Single layers: computed band gap, electron affinity and ionisation energy

I calculated the band gap, electron affinity and ionisation energy of 9 single layers with r2SCAN+rVV10 in VASP 6.6.1. The results are in the table. The structures used here were relaxed beforehand with rev-vdW-DF2.

```
crystal     band gap (eV)  electron affinity (eV)  ionisation energy (eV)
Sn2TeSe               0.9                    3.39                     4.3
PbSb2Te4              1.0                    4.26                     5.3
GeSnBi4Te8            0.9                    4.24                     5.1
NiPtO4                0.7                    7.01                     7.7
CrSiTe3               0.8                    4.42                     5.2
HfSnO3                4.0                    1.85                     5.8
BP                    1.1                    4.17                     5.3
MnCdCl4               3.2                    3.82                     7.0
VClO                  0.2                    5.44                     5.6
```

The band gap and the electron affinity mostly run opposite: where the band gap is larger, the electron affinity tends to be smaller. An exception is BP: its band gap is larger than that of Sn2TeSe (1.1 eV against 0.9 eV), yet its electron affinity is larger (4.17 eV against 3.39 eV). The mean electron affinity is 3.16 eV for the 3 crystals that contain tin and 4.85 eV for the remainder. The electron affinity ranges from 1.85 eV for HfSnO3 to 7.01 eV for NiPtO4.